## Computed mean nearest-neighbour distance, density and density of states near the Fermi level of selected crystals of two elements

Here we collect calculated mean nearest-neighbour distance, density and density of states near the Fermi level for 12 crystals of two elements. The calculations used PBEsol and were run in CP2K 2026.2. The mean atomic mass in the table is not a result of the calculations. It follows directly from the formula.

```
crystal             mean nearest-neighbour distance (Å)  density (g/cm³)  mean atomic mass (u)  DOS within 0.2 eV of the Fermi level (states/eV per atom)
MnO2 (P4_2/mnm)                                   1.871            5.291                    29                                                      0.187
TaN (NiAs type)                                   2.218           15.328                    97                                                      0.254
CoAs (NiAs type)                                  2.389            8.270                    67                                                      0.644
RuSi (Pnma)                                       2.443            7.993                    65                                                      0.661
PtRu3 (Immm)                                      2.562           14.397                   125                                                      1.422
TiW3 (Ama2)                                       2.579           15.678                   150                                                      0.868
Nb3Os (Pm-3n)                                     2.631           11.668                   117                                                      0.645
MnPt (CsCl type)                                  2.669           14.182                   125                                                      0.562
TiMo2 (I4/mmm)                                    2.688            8.588                    80                                                      0.758
Mo3Sb2 (R-3m)                                     2.733            9.063                   106                                                      0.734
HfRu3 (Cu3Au type)                                2.764           13.390                   120                                                      1.121
IrPb (R-3m)                                       2.876           16.496                   200                                                      0.829
```

- IrPb has the highest density in the table (16.496 g/cm³), and MnO2 the lowest (5.291 g/cm³).
- Crystals with a higher mean atomic mass mostly have a higher density as well, though this is a tendency and not a strict rule.
- The trend does not hold for HfRu3 and TaN. The mean atomic mass is 120 u for HfRu3 and 97 u for TaN, while the density is 13.390 g/cm³ and 15.328 g/cm³ respectively, so the density of HfRu3 is lower.
- HfRu3 has the heavier atoms, yet it is the less dense of the two. This is because its volume per atom is larger, 14.935 Å³ compared with 10.560 Å³ for TaN, which more than offsets the higher mass.